### Crystals that contain zirconium: calculated elastic constant C44, Poisson's ratio and shear modulus

Using SevenNet-l3i5 as implemented in SevenNet 0.13.0, we computed the elastic constant C44, Poisson's ratio and shear modulus of 8 crystals that contain zirconium. The table below summarizes these values. The mean atomic mass is included for reference and is obtained from the formula alone, not from the calculations.

```
crystal,C44 (GPa),mean atomic mass (u),Poisson's ratio,shear modulus (GPa)
Zr5AgSn3 (P6_3/mcm),30.89,102.24,0.333,40.13
ZrWN2 (P-6),73.06,75.77,0.420,44.79
ZrTi2Pb3O9 (P-3m1),64.30,63.50,0.245,68.78
Zr4TaC5 (I4/mmm),134.02,60.59,0.233,155.00
RbLaZr2S6 (P4/mmm),20.36,59.92,0.323,30.37
Ba2ZrSnO6 (P4/mmm),84.89,58.06,0.245,88.75
ZrSiC2 (R3m),27.21,35.83,0.348,50.90
ZrNbSi2O8 (I-4m2),89.49,30.69,0.322,84.07
```

The values of the shear modulus span from 30.37 GPa, found for RbLaZr2S6, to 155.00 GPa, found for Zr4TaC5. The elastic constant C44 and the shear modulus largely move together, so a higher elastic constant C44 mostly comes with a higher shear modulus. Compare Zr5AgSn3 with ZrSiC2. The elastic constant C44 is higher for Zr5AgSn3 (30.89 GPa against 27.21 GPa), but the shear modulus of Zr5AgSn3 is lower (40.13 GPa against 50.90 GPa).

Calculations of this kind do not show whether all of these crystals can be made, and some of them exist only on paper.